# Computed mean nearest-neighbour distance, Grüneisen parameter and entropy at 298 K of selected crystals of space group Cmcm

For 7 crystals of space group Cmcm, the table lists mean nearest-neighbour distance, Grüneisen parameter and entropy at 298 K as calculated at the PBEsol level in VASP.

| crystal | mean nearest-neighbour distance (Å) | Grüneisen parameter at 300 K | entropy at 298 K (J/(K·mol of atoms)) |
|---|---|---|---|
| AlWB | 2.160 | 1.7 | 19 |
| Si | 2.340 | 0.2 | 21 |
| K2CuP | 2.762 | 1.4 | 39 |
| ZrSi2 | 2.566 | 1.4 | 23 |
| InI | 3.206 | 2.1 | 59 |
| YSi | 2.703 | 1.4 | 28 |
| KAuSe | 2.712 | 1.1 | 49 |

I find the largest value of mean nearest-neighbour distance for InI, 3.206 Å, and the smallest for AlWB, 2.160 Å. I see a general tendency for entropy at 298 K and mean nearest-neighbour distance to increase together. KAuSe goes against this. Its entropy at 298 K is higher than that of K2CuP (49 J/(K·mol of atoms) against 39 J/(K·mol of atoms)), yet its mean nearest-neighbour distance is smaller (2.712 Å against 2.762 Å).